Crystals of space group P-3m1 that contain sulfur, calculated Debye temperature, lattice parameter a and maximum zone-centre phonon frequency without LO shift

The table lists Debye temperature, lattice parameter a and maximum zone-centre phonon frequency without LO shift for 7 crystals of space group P-3m1 that contain sulfur, calculated with SevenNet-0 in SevenNet.

| crystal | elastic Debye temperature (K) | a (Å) | max. phonon at Γ, no LO shift (cm⁻¹) |
|---|---|---|---|
| Y2S3 | 252.64 | 4.30 | 284 |
| ScGaAu2S4 | 211.61 | 3.76 | 358 |
| Mg3SO2 | 595.27 | 3.24 | 487 |
| Ce2ZrS6 | 245.47 | 4.56 | 263 |
| Ce2TeS2 | 206.30 | 4.66 | 222 |
| Pb3Se2S | 174.72 | 4.35 | 191 |
| Pb3SeS2 | 185.31 | 4.30 | 221 |

In most cases a crystal with a higher Debye temperature also has a higher maximum zone-centre phonon frequency without LO shift. Y2S3 is an exception: its Debye temperature is higher than that of ScGaAu2S4 (252.64 K against 211.61 K), yet its maximum zone-centre phonon frequency without LO shift is lower (284 cm⁻¹ against 358 cm⁻¹). At 595.27 K, the Debye temperature of Mg3SO2 is the highest Debye temperature in the table. At 174.72 K, that of Pb3Se2S is the lowest Debye temperature.